Calculated minimum direct gaps of crystals that contain hafnium

We ran WC calculations in GPAW on 8 crystals that contain hafnium and collected their minimum direct gaps in the table below. The atomic positions and cell shapes used here were obtained earlier with PBE. The mean atomic mass column is taken from the formula, not from any of the runs.

| crystal | structure | minimum direct gap (eV) | mean atomic mass (u) |
|---|---|---|---|
| Zr2HfTiSe8 | P-42m | 0.2 | 86.71 |
| HfGeO4 | I4_1/a | 4.0 | 52.52 |
| HfTi2Pb3O9 | Cmmm | 2.1 | 69.32 |
| SrZrHfPbO6 | I-4 | 3.3 | 66.05 |
| KLiHfN2 | P-4m2 | 2.5 | 50.51 |
| SrHf2PbO6 | I-42m | 3.3 | 74.78 |
| HfSiSnO6 | P2 | 3.4 | 46.81 |
| CaHfAl2O6 | Imm2 | 4.1 | 36.85 |

The mean atomic mass and the minimum direct gap mostly move in opposite directions here, with a few crystals out of step. An exception to watch for is SrZrHfPbO6. Its mean atomic mass of 66.05 u is above the 50.51 u of KLiHfN2, and still its minimum direct gap (3.3 eV) is larger than that of KLiHfN2 (2.5 eV).